### Calculated lattice parameter c, mean nearest-neighbour distance and formation energy for crystals of space group P4/mbm

Using AM05 in SIESTA 5.4.2, we computed the lattice parameter c, mean nearest-neighbour distance and formation energy of 8 crystals of space group P4/mbm. The table summarizes these results.

```
crystal   c (Å)  mean nearest-neighbour distance (Å)  formation energy (eV/atom)
Li2Ge5     2.80                               2.7352                      -0.097
Li2Ga5     2.81                               2.7079                      -0.183
Li2Sn5     3.12                               3.0224                      -0.229
Li2Pb5     3.28                               3.1422                      -0.118
Ti2TaSi2   3.36                               2.4935                      -0.852
Ti2WSi2    3.42                               2.4593                      -0.767
LiTaO3     3.92                               2.0522                      -2.670
Ca3In2     3.98                               3.2292                      -0.420
```

We observe an inverse trend between the lattice parameter c and the formation energy. Exceptions may occur. An exception appears for Ca3In2 and Ti2TaSi2. Their lattice parameters c are 3.98 Å and 3.36 Å, so the lattice parameter c of Ca3In2 is larger. Their formation energies are -0.420 eV/atom and -0.852 eV/atom, so the formation energy of Ca3In2 is higher. Moving one element down its group gives Li2Ge5 -0.097 eV/atom, Li2Sn5 -0.229 eV/atom, Li2Pb5 -0.118 eV/atom. The formation energy is not monotonic along this series.